The table below lists the effective electron mass and band gap of 7 crystals of two elements, as calculated with WC in FLEUR MaX-R8.1. The crystal structures had been relaxed with PBEsol before these calculations were made.

\begin{tabular}{lrr}
\hline
crystal & electron mass (mₑ) & band gap (eV) \\
\hline
InF3 (R-3c) & 0.50 & 4.3 \\
NaCl (rock salt) & 0.39 & 5.0 \\
K3Sb (P6\_3/mmc) & 0.12 & 0.4 \\
MgO (wurtzite) & 0.34 & 3.4 \\
SiC (wurtzite) & 0.35 & 2.2 \\
CdSe (zinc blende) & 0.04 & 0.4 \\
TlBr (CsCl type) & 0.17 & 1.6 \\
\hline
\end{tabular}

A tendency can be seen in the table: where the band gap is larger, the effective electron mass is usually larger too. The trend does not hold for NaCl and InF3: although NaCl has the larger band gap of the two (5.0 eV against 4.3 eV), its effective electron mass of 0.39 mₑ is smaller than the 0.50 mₑ of InF3.